# Calculated band gaps for crystals of space group R-3m that contain oxygen

For 13 crystals of space group R-3m that contain oxygen, the band gaps given here were computed with BLYP, using Quantum ESPRESSO. The geometries are taken from an earlier relaxation carried out with PBEsol. The mean atomic mass in the table is not a calculated result but follows directly from the chemical formula.

| crystal | band gap (eV) | mean atomic mass (u) |
|---|---|---|
| ZrHfO4 | 3.6 | 55.6 |
| HfSnO4 | 2.4 | 60.2 |
| InAuO2 | 0.0 | 85.9 |
| Li2TaCo3O8 | 1.1 | 35.7 |
| Mn2SeO | 0.0 | 51.2 |
| Li2NbCo3O8 | 1.0 | 29.4 |
| NiHgO2 | 0.0 | 72.8 |
| ZnNiO2 | 0.5 | 39.0 |
| Li2Co3SbO8 | 1.0 | 31.5 |
| InAgO2 | 0.4 | 63.7 |
| Li2VCo3O8 | 0.3 | 26.4 |
| CdNiO2 | 0.0 | 50.8 |
| Ti2NO | 0.0 | 31.4 |

Replacing one element by the next one down its group raises the band gap at every step: Li2VCo3O8 0.3 eV, Li2NbCo3O8 1.0 eV, Li2TaCo3O8 1.1 eV. No consistent pattern links the mean atomic mass to the band gap among these crystals.